Calculated work function, density of states near the Fermi level and mean nearest-neighbour distance of films with (0001) faces

For 8 films with (0001) faces, this entry gives work function, density of states near the Fermi level and mean nearest-neighbour distance as obtained from PBEsol calculations in VASP.

```
crystal,crystal structure,film,work function (eV),DOS within 0.2 eV of the Fermi level (states/eV per atom),mean nearest-neighbour distance (Å)
LaSm(0001),–,"12 Å, Sm at the surface",2.97,5.00,3.64
Rh(0001),hcp,4.4 Å,5.29,1.86,2.60
Ti6SnPb(0001),–,"10 Å, Sn at the surface",4.31,1.27,2.78
TiW2(0001),CdI2 type,13.7 Å,4.10,0.98,2.63
NbGe2(0001),P6_222,9.0 Å,4.26,0.84,2.63
Ru3Re(0001),P6_3/mmc,6.4 Å,5.02,0.77,2.57
GaInAu2Sn(0001),–,"13 Å, Sn at the surface",4.15,0.56,2.71
In3Ni2(0001),P-3m1,15.8 Å,4.25,0.37,2.62
```

Of the crystals listed, LaSm(0001) has the largest mean nearest-neighbour distance, 3.64 Å, and Ru3Re(0001) the smallest, 2.57 Å. In most cases, a crystal whose work function is larger has a smaller mean nearest-neighbour distance. Compared with TiW2(0001), Ti6SnPb(0001) has a larger work function, 4.31 eV against 4.10 eV. Even so, its mean nearest-neighbour distance of 2.78 Å is larger than that of TiW2(0001), 2.63 Å.